Films with (11-20) faces: minimum direct gap and electron affinity

This table holds calculated minimum direct gap and electron affinity of 6 films with (11-20) faces. Method: optB88-vdW, program: SIESTA.

```
crystal             crystal structure                    film  minimum direct gap (eV)  electron affinity (eV)
BaHfN2(11-20)                     R3m                   9.1 Å                     0.42                   2.001
Si3C(11-20)                      P3m1                   6.8 Å                     0.61                   4.540
NaBiS2(11-20)                    R-3m                   4.1 Å                     2.38                   2.660
Mg2Zn2TeSe3(11-20)                  –  8 Å, Te at the surface                     2.39                   3.702
MgZnSe2(11-20)                      –  8 Å, Se at the surface                     2.46                   3.783
CsSbF6(11-20)                     R-3                  11.3 Å                     4.30                   5.329
```

Where the minimum direct gap is larger, the electron affinity is usually larger too. Compare Mg2Zn2TeSe3(11-20) and Si3C(11-20): the minimum direct gap is larger for Mg2Zn2TeSe3(11-20) (2.39 eV, against 0.61 eV), but the electron affinity is smaller (3.702 eV, against 4.540 eV).